# Worked example: volume per atom, density of states near the Fermi level and formation energy of crystals of four elements

Using CP2K 2026.2 at the PBE level, we computed the volume per atom, density of states near the Fermi level and formation energy of 9 crystals of four elements. The table collects these results.

```
crystal     structure  volume per atom (Å³)  DOS within 0.2 eV of the Fermi level (states/eV per atom)  formation energy (eV/atom)
HfTi2NbN4        P2/m                 10.40                                                      0.431                      -1.640
TaWCN             R3m                 10.82                                                      0.318                      -0.429
Ta2NbCN2           Pm                 11.76                                                      0.225                      -0.958
Sr2TiTaO6      P4/mmm                 12.86                                                      0.224                      -3.082
NiPd2IrGe4         Pm                 15.91                                                      0.315                      -0.315
ZrHf2NiSi4         Pm                 16.67                                                      0.525                      -0.596
NbGaGeC           R3m                 17.62                                                      0.439                       0.265
In3Ag3PbSb         Pm                 25.63                                                      0.392                       0.036
AlGa3Sb3P        P3m1                 27.89                                                      0.062                      -0.155
```

The volume per atom is largest for AlGa3Sb3P, at 27.89 Å³, and smallest for HfTi2NbN4, at 10.40 Å³. In most cases, the crystal with the higher formation energy also has the larger volume per atom. The tendency does not hold for TaWCN and Sr2TiTaO6. The formation energy of TaWCN is higher, -0.429 eV/atom against -3.082 eV/atom, but its volume per atom, 10.82 Å³, is smaller than that of Sr2TiTaO6, 12.86 Å³. Another case that goes against the trend involves NbGaGeC and AlGa3Sb3P. Although the formation energy of NbGaGeC (0.265 eV/atom) is higher than that of AlGa3Sb3P (-0.155 eV/atom), the volume per atom of NbGaGeC (17.62 Å³) is smaller than that of AlGa3Sb3P (27.89 Å³).

Keep in mind that these calculations say nothing about whether every one of these crystals can actually be made. Some are known only from calculations.